Surface energy, work function and mean nearest-neighbour distance, computed for films that contain tin

Calculations with PBE in GPAW gave the surface energy, work function and mean nearest-neighbour distance of 16 films that contain tin shown in the table.

```
crystal            crystal structure    film  surface energy (J/m²)  work function (eV)  mean nearest-neighbour distance (Å)
Si3SnC4(11-20)                  P3m1   4.8 Å                  2.199                 4.9                                1.863
SiSnC2(11-20)                   P3m1   5.0 Å                  1.746                 4.8                                1.919
ScTaPd2Sn2(11-20)                R3m   8.9 Å                  1.565                 4.2                                2.663
CoSn(10-10)                   P6/mmm  10.7 Å                  1.408                 4.3                                2.568
ZnSnN2(11-20)                  P-6m2   7.4 Å                  0.856                 4.5                                2.066
Cu2AgSn(010)                  P2_1/m   9.0 Å                  0.694                 4.5                                2.675
BeSnAs2(11-20)                   R3m   6.0 Å                  0.613                 5.2                                2.363
CuSn(10-10)                NiAs type   3.6 Å                  0.609                 4.3                                2.576
SiSn(100)                      I-4m2  13.4 Å                  0.598                 4.2                                2.754
Ge2SnPb(11-20)                   R3m   6.7 Å                  0.537                 4.6                                2.747
Ba2Sn(010)                      Pnma   8.5 Å                  0.473                 2.6                                3.421
SnPbSe2(11-20)                  R-3m   6.5 Å                  0.460                 4.2                                2.938
Ga3Sn(010)                        Cm   5.2 Å                  0.377                 4.3                                2.616
CuAuSn8(010)                    C222  11.8 Å                  0.313                 4.0                                2.779
GaSn(100)                      I-4m2  11.1 Å                  0.295                 4.1                                2.857
MgCu2SnSe4(100)                 C2/m  12.6 Å                  0.259                 5.5                                2.517
```

Work function and mean nearest-neighbour distance tend to move in opposite directions across the table. The tendency does not hold for Ge2SnPb(11-20) compared with CoSn(10-10). Although Ge2SnPb(11-20) has the larger work function (4.6 eV, against 4.3 eV for CoSn(10-10)), its mean nearest-neighbour distance of 2.747 Å is larger than the 2.568 Å of CoSn(10-10). The largest value of mean nearest-neighbour distance belongs to Ba2Sn(010) (3.421 Å), the smallest to Si3SnC4(11-20) (1.863 Å).